### Results for crystals of space group R3m, minimum direct gaps

This log entry collects the minimum direct gaps of 11 crystals of space group R3m, calculated at the optB86b-vdW level in VASP 6.6.1. Before these calculations, all crystal structures had been relaxed with PBE. For reference, the mean atomic mass is read off the formula rather than calculated.

| crystal | mean atomic mass (u) | minimum direct gap (eV) |
|---|---|---|
| SiC | 20.05 | 3.140 |
| Al4GaN5 | 24.77 | 3.067 |
| MgAlInO4 | 32.87 | 2.694 |
| Sc4GaN5 | 31.96 | 2.379 |
| BaMgTeS | 80.32 | 1.781 |
| BaMgTeSe | 92.05 | 1.691 |
| Y4GaN5 | 49.54 | 1.250 |
| BaMgTeO | 76.31 | 1.112 |
| HfC | 95.25 | 0.739 |
| ZrC | 51.62 | 0.726 |
| SnC | 65.36 | 0.661 |

Sorting by mean atomic mass roughly reverses the order by minimum direct gap, with a higher mean atomic mass usually meaning a smaller minimum direct gap. Compared with ZrC, BaMgTeSe has a higher mean atomic mass, 92.05 u against 51.62 u, and nevertheless a larger minimum direct gap, 1.691 eV against 0.726 eV. Looking down the minimum direct gap column, the values run from 0.661 eV for SnC to 3.140 eV for SiC.